Crystals of the CdI2 type: mean nearest-neighbour distance and lattice parameter c

The following table contains the mean nearest-neighbour distance and lattice parameter c of 9 crystals of the CdI2 type. None of the values are measured. They were obtained from calculations with PET-MAD-S 1.6 in UPET.

| crystal | mean nearest-neighbour distance (Å) | c (Å) |
|---|---|---|
| TiW2 | 2.72 | 2.780 |
| CoSi2 | 2.32 | 5.358 |
| BaSi2 | 2.73 | 5.361 |
| Ag2F | 2.46 | 5.715 |
| Na2F | 2.37 | 5.988 |
| In2Cu | 2.69 | 6.237 |
| Al2Cu | 2.56 | 6.252 |
| Cu2Rh | 2.55 | 6.309 |
| Al2Ga | 2.82 | 6.849 |

Sorting the crystals by mean nearest-neighbour distance reveals no consistent pattern in their lattice parameter c. The values of mean nearest-neighbour distance span the interval between CoSi2, at 2.32 Å, and Al2Ga, at 2.82 Å. Although TiW2 and BaSi2 are almost equal in mean nearest-neighbour distance, at 2.72 Å and 2.73 Å, their lattice parameter c differs markedly: 2.780 Å against 5.361 Å.